For 10 crystals that contain tungsten I calculated the densities of states near the Fermi level with r2SCAN, using GPAW 26.7.0, and collected the results below. These runs start from structures that PBE had already relaxed. Mean atomic mass comes from the formula alone, not from the calculations.

| crystal | structure | mean atomic mass (u) | DOS within 0.2 eV of the Fermi level (states/eV per atom) |
|---|---|---|---|
| WMoO5 | I4mm | 51 | 0.389 |
| CrWP4 | Cm | 60 | 0.167 |
| Al3NiW | I4mm | 65 | 0.584 |
| WMoSi4 | C2/m | 65 | 0.073 |
| TiGa6W | C2/m | 81 | 0.219 |
| OsWP4 | Cm | 83 | 0.144 |
| TaW2Si5Ge | Cm | 85 | 0.241 |
| Nb2WGe6 | C222 | 89 | 0.299 |
| WP | WC type | 107 | 0.370 |
| WGe2 | I4/mmm | 110 | 0.238 |

Density of states near the Fermi level and mean atomic mass show no clear connection in this set of crystals. The highest density of states near the Fermi level belongs to Al3NiW (0.584 states/eV per atom), the lowest to WMoSi4 (0.073 states/eV per atom).